Using UPET 0.3.1 with PET-MAD-S 1.6, we computed the maximum shift of a host atom and outward shift of the neighbours of 12 point defects in crystals that contain titanium. The results are listed in the table.

```
crystal      crystal structure                                                                      defect  max. shift of a host atom (Å)  mean outward shift of neighbours (Å)
TiSiC2                     R3m                                          C-on-Ti antisite, cell of 64 atoms                            0.3                                -0.338
Ti3TaSi2Ge2               Pmmm                                  Ti vacancy (site 1 of 3), cell of 31 atoms                            0.2                                -0.070
ZrTiNbN3                  I4mm  Nb-on-Ti antisite, −1% biaxial strain in the (001) plane, cell of 30 atoms                            0.2                                 0.060
Ti2NbMoN4                P-3m1                         N vacancy (next to 3 Nb and 3 Ti), cell of 31 atoms                            0.1                                 0.041
HfTiO4                 P-42_1m                                         Hf-on-Ti antisite, cell of 24 atoms                            0.1                                 0.083
Ti4Si3Ge                  Fmmm                  Si vacancy (next to 2 Ge, 2 Si and 8 Ti), cell of 31 atoms                            0.1                                -0.015
TiMoC                     P3m1                                                 C vacancy, cell of 26 atoms                            0.1                                 0.036
TiWN                      P3m1                                                Ti vacancy, cell of 26 atoms                            0.1                                 0.039
Hf2TiN3                  P-3m1                         N vacancy (next to 3 Hf and 3 Ti), cell of 23 atoms                            0.1                                 0.030
TiAlRu2                 P4/mmm                                         Al-on-Ti antisite, cell of 32 atoms                            0.1                                 0.004
Zr2TiN3                  P-3m1                                  N vacancy (next to 6 Zr), cell of 23 atoms                            0.0                                 0.015
TiWN2                    P-3m1                                                 N vacancy, cell of 35 atoms                            0.0                                 0.012
```

The outward shift of the neighbours and the maximum shift of a host atom did not appear to be related in any clear way. At the top end, the outward shift of the neighbours of the Hf-on-Ti antisite in HfTiO4 was 0.083 Å. At the bottom end was the C-on-Ti antisite in TiSiC2, with an outward shift of the neighbours of -0.338 Å. For the 3 crystals that contain silicon, the mean outward shift of the neighbours came to -0.141 Å, compared with 0.036 Å for all the others.